For this sheet I ran PBE calculations in VASP on 6 oxygen interstitials. The table gives the resulting defect formation energy, maximum shift of a host atom and gap between filled and empty levels.

```
crystal,crystal structure,defect,defect formation energy (eV),max. shift of a host atom (Å),gap between filled and empty levels (eV)
Mg2Cd2TeSe3,Pmm2,"O interstitial, cell of 33 atoms",-1.177,0.9,1.05
Sb4Te3Se3,Pm,"O interstitial, cell of 31 atoms",-0.891,0.6,0.39
SiC,I-4m2,"O interstitial, +1% biaxial strain in the (001) plane, cell of 33 atoms",1.158,0.5,1.06
Si3N4,P6_3/m,"O interstitial, cell of 29 atoms",1.684,0.2,3.69
In2O3,Ia-3,"O interstitial, cell of 41 atoms",1.692,0.5,0.56
LaScNb2O8,I-4,"O interstitial, cell of 25 atoms",2.691,0.3,0.00
```

In most cases, the crystal with the larger maximum shift of a host atom has the lower defect formation energy. The tendency does not hold for the O interstitial in In2O3 and the O interstitial in Si3N4: although the maximum shift of a host atom of the O interstitial in In2O3 (0.5 Å) is larger than that of the O interstitial in Si3N4 (0.2 Å), the defect formation energy of the O interstitial in In2O3 (1.692 eV) is higher than that of the O interstitial in Si3N4 (1.684 eV). The defect formation energy is highest for the O interstitial in LaScNb2O8, with 2.691 eV, and lowest for the O interstitial in Mg2Cd2TeSe3, with -1.177 eV.